The table below lists the volume per atom and minimum direct gap of 8 crystals that contain carbon, calculated with PW91 in VASP. Unlike the other columns, the mean atomic mass comes from the chemical formula, not from the calculations.

```
crystal            volume per atom (Å³)  mean atomic mass (u)  minimum direct gap (eV)
BaGeCO (P3m1)                     18.06                  59.5                    1.081
BaTiCO (P3m1)                     18.76                  53.3                    1.295
CaC2 (I4/mmm)                     16.09                  21.4                    2.400
SiC (P6_3mc)                      10.50                  20.0                    3.369
SiC (P3m1)                        10.50                  20.0                    2.892
SiC (zinc blende)                 10.51                  20.0                    4.556
NaLiC2 (Imm2)                     15.50                  13.5                    3.564
Li2CN2 (I4/mmm)                   11.91                  10.8                    3.780
```

The minimum direct gap ranges from 1.081 eV for BaGeCO up to 4.556 eV for SiC (zinc blende). Compare the minimum direct gap and mean atomic mass columns: a larger minimum direct gap tends to go with a lower mean atomic mass. NaLiC2 and SiC (zinc blende) break the rule: SiC (zinc blende) has a larger minimum direct gap (4.556 eV against 3.564 eV) and still a higher mean atomic mass (20.0 u against 13.5 u). Take the 3 crystals that contain silicon. Their mean minimum direct gap is 3.606 eV, against 2.424 eV for the others.